The table below gives formation energy and net spin moment per atom for 9 crystals that contain osmium, calculated with PBE using VASP. The column with the mean atomic mass was not calculated. It is simply worked out from the chemical formula.

```
crystal       structure  formation energy (eV/atom)  mean atomic mass (u)  net moment per atom (μB)
Ti8Mn4BeOs3       Pm-3m                       -0.42                 73.90                     0.072
V2OsP2             Pnnm                       -0.40                 70.81                     0.000
Zr6Ga16FeOs6      Fm-3m                       -0.33                 98.63                     0.022
MnAl4Os          P4/mmm                       -0.30                 58.85                     0.332
VOs3B4             Cmcm                       -0.21                 83.11                     0.168
VOsGe                Cm                       -0.12                104.60                     0.140
HfVOs4         P6_3/mmc                       -0.09                165.06                     0.000
VOs6B3               Cm                       -0.09                122.48                     0.000
Co2Os4Mo9          Cmm2                        0.02                116.16                     0.000
```

As a rule, the formation energy is higher where the mean atomic mass is higher. This is a tendency, not a strict law. Compare Ti8Mn4BeOs3 with MnAl4Os. Although Ti8Mn4BeOs3 has the higher mean atomic mass (73.90 u, against 58.85 u), its formation energy of -0.42 eV/atom is lower than the -0.30 eV/atom of MnAl4Os. Of the crystals listed, Co2Os4Mo9 has the highest formation energy (0.02 eV/atom) and Ti8Mn4BeOs3 the lowest (-0.42 eV/atom).